### Drude plasma energy and volume per atom of crystals that contain indium from calculation

Calculations with the unnamed plane-wave code at the r2SCAN level yielded the Drude plasma energy and volume per atom reported below for 14 crystals that contain indium.

<table>
<tr><th>crystal</th><th>structure</th><th>Drude plasma energy (eV)</th><th>volume per atom (Å³)</th></tr>
<tr><td>In4AgAu</td><td>P4/mmm</td><td>7.547</td><td>23.8</td></tr>
<tr><td>In2Ni3Sb</td><td>P6/mmm</td><td>5.230</td><td>17.0</td></tr>
<tr><td>In2Ni3Sn</td><td>P6/mmm</td><td>5.084</td><td>17.0</td></tr>
<tr><td>InNi2Cu</td><td>P4/mmm</td><td>4.525</td><td>12.9</td></tr>
<tr><td>AlInP2</td><td>R-3m</td><td>5.081</td><td>18.4</td></tr>
<tr><td>In2Cu2Au</td><td>P3m1</td><td>6.875</td><td>17.8</td></tr>
<tr><td>MgIn2</td><td>Cmmm</td><td>9.385</td><td>24.2</td></tr>
<tr><td>Ga2InAsN2</td><td>P3m1</td><td>2.141</td><td>16.3</td></tr>
<tr><td>InCuAg2</td><td>I-4m2</td><td>8.838</td><td>16.9</td></tr>
<tr><td>In4AuPd</td><td>P4/mmm</td><td>7.576</td><td>22.7</td></tr>
<tr><td>Mg2InN</td><td>R-3m</td><td>5.103</td><td>16.9</td></tr>
<tr><td>InCuSn2</td><td>P-6m2</td><td>7.864</td><td>23.6</td></tr>
<tr><td>In3Pt2</td><td>P-3m1</td><td>5.375</td><td>20.1</td></tr>
<tr><td>InAu2PdSb</td><td>P3m1</td><td>5.731</td><td>21.7</td></tr>
</table>

The highest Drude plasma energy in the table is found for MgIn2, at 9.385 eV, and the lowest for Ga2InAsN2, at 2.141 eV. A higher Drude plasma energy is mostly found in crystals whose volume per atom is also larger. This trend does not hold for every pair, however. Of In3Pt2 and InCuAg2, In3Pt2 has the larger volume per atom (20.1 Å³ against 16.9 Å³), yet its Drude plasma energy (5.375 eV) is lower than that of InCuAg2 (8.838 eV). With volumes per atom of 17.0 Å³ and 16.9 Å³, In2Ni3Sn and InCuAg2 are nearly alike in this respect, whereas their Drude plasma energies, 5.084 eV and 8.838 eV, are clearly not.